### Point defects in crystals that contain germanium: change in volume per atom, density of states near the Fermi level and distance to the site's neighbours from calculations

What you see in the table are the change in volume per atom, density of states near the Fermi level and distance to the site's neighbours of 18 point defects in crystals that contain germanium, calculated with r2SCAN using VASP 6.6.1.

<table>
<tr><th>crystal</th><th>crystal structure</th><th>defect</th><th>change in volume (%)</th><th>DOS within 0.4 eV of the Fermi level (states/eV per atom)</th><th>mean distance to neighbours (Å)</th></tr>
<tr><td>Si2Ge3C</td><td>P3m1</td><td>Al-doped, cell of 24 atoms</td><td>0.264</td><td>0.13</td><td>2.37</td></tr>
<tr><td>Y4Ge3</td><td>I-43d</td><td>16.7% As</td><td>−0.832</td><td>0.60</td><td>3.07</td></tr>
<tr><td>Si4GeC3</td><td>Amm2</td><td>8.33% B</td><td>1.258</td><td>0.07</td><td>2.00</td></tr>
<tr><td>Ni3PtSiGe</td><td>P3m1</td><td>25% Pd</td><td>−0.422</td><td>0.44</td><td>2.55</td></tr>
<tr><td>Si6GeC5</td><td>Pmm2</td><td>10% B</td><td>1.817</td><td>0.04</td><td>1.97</td></tr>
<tr><td>Ti2SiGe</td><td>C2/m</td><td>14.3% As</td><td>1.564</td><td>0.56</td><td>2.89</td></tr>
<tr><td>GePb</td><td>zinc blende</td><td>6.25% Bi</td><td>0.679</td><td>0.16</td><td>2.80</td></tr>
<tr><td>Si5Ge2C3</td><td>R3m</td><td>16.7% B</td><td>1.359</td><td>0.15</td><td>1.98</td></tr>
<tr><td>Mo5Ge3</td><td>I4/mcm</td><td>16.7% As</td><td>0.094</td><td>0.67</td><td>2.64</td></tr>
<tr><td>WSiGe</td><td>Cm</td><td>20% Sb</td><td>3.779</td><td>0.19</td><td>2.74</td></tr>
<tr><td>SiGeSn</td><td>P3m1</td><td>Ga-doped, cell of 24 atoms</td><td>−2.275</td><td>0.11</td><td>2.42</td></tr>
<tr><td>Ni4Si3Ge</td><td>R3</td><td>25% Fe</td><td>−2.402</td><td>0.35</td><td>2.57</td></tr>
<tr><td>Nb5Ge3</td><td>I4/mcm</td><td>16.7% Bi</td><td>4.426</td><td>0.47</td><td>2.83</td></tr>
<tr><td>HfTiSi3Ge</td><td>Cm</td><td>Mo-doped, cell of 24 atoms</td><td>−0.337</td><td>0.35</td><td>2.69</td></tr>
<tr><td>PdPtSiGe</td><td>Pmn2_1</td><td>25% Ga</td><td>−0.619</td><td>0.24</td><td>2.67</td></tr>
<tr><td>Nb3Ge</td><td>Pm-3n</td><td>25% Ga</td><td>0.179</td><td>1.08</td><td>2.89</td></tr>
<tr><td>Pt8Si3Ge</td><td>C2/m</td><td>11.1% Ga</td><td>0.303</td><td>0.27</td><td>2.53</td></tr>
<tr><td>SrPd2Ge2</td><td>I4/mmm</td><td>10% As</td><td>0.003</td><td>0.51</td><td>2.60</td></tr>
</table>

The distance to the site's neighbours spans from 1.97 Å for Si6GeC5 with 10% B up to 3.07 Å for Y4Ge3 with 16.7% As. The density of states near the Fermi level and the distance to the site's neighbours mostly go up together here. Where the density of states near the Fermi level is higher, the distance to the site's neighbours is usually larger too. One pair that breaks the pattern is Ni3PtSiGe with 25% Pd and GePb with 6.25% Bi. The density of states near the Fermi level of Ni3PtSiGe with 25% Pd is 0.44 states/eV per atom and that of GePb with 6.25% Bi is 0.16 states/eV per atom, yet the distance to the site's neighbours of Ni3PtSiGe with 25% Pd, 2.55 Å, is smaller than the 2.80 Å of GePb with 6.25% Bi. The same thing happens with Mo5Ge3 with 16.7% As and Nb5Ge3 with 16.7% Bi. Mo5Ge3 with 16.7% As has a higher density of states near the Fermi level than Nb5Ge3 with 16.7% Bi (0.67 states/eV per atom versus 0.47 states/eV per atom), and still its distance to the site's neighbours is smaller, 2.64 Å compared with 2.83 Å. Group the crystals into those that contain carbon, 4 of them, and the others. The mean distance to the site's neighbours is 2.08 Å for the first group and 2.71 Å for the second.